Here are 6 zirconium-doped crystals with their gap between filled and empty levels and substitution energy. Every value was computed with PBE+D3(BJ), and the runs were done in GPAW.

```
crystal   crystal structure                                                                defect  gap between filled and empty levels (eV)  substitution energy (eV)
Hf3SeS5                P3m1                                            Zr-doped, cell of 36 atoms                                     0.418                      0.03
Bi3SbTe6                 Cm                                            Zr-doped, cell of 30 atoms                                     0.000                     -1.01
HfSe2             CdI2 type  Zr-doped, −1.5% biaxial strain in the (0001) plane, cell of 27 atoms                                     0.028                     -0.04
HfS2              CdI2 type                                            Zr-doped, cell of 27 atoms                                     0.822                      0.04
Hf5Se4S6               P3m1                                            Zr-doped, cell of 45 atoms                                     0.088                      0.03
HfSeS                 P-3m1                                            Zr-doped, cell of 36 atoms                                     0.080                     -0.03
```

The largest gap between filled and empty levels belongs to Zr-doped HfS2 and the smallest gap between filled and empty levels to Zr-doped Bi3SbTe6, with 0.822 eV and 0.000 eV respectively. Sorting the table by gap between filled and empty levels shows that the substitution energy mostly increases along with it, in the sense that a larger gap between filled and empty levels tends to go with a higher substitution energy. All defects here are neutral. Their energies are for atoms exchanged with the pure elements.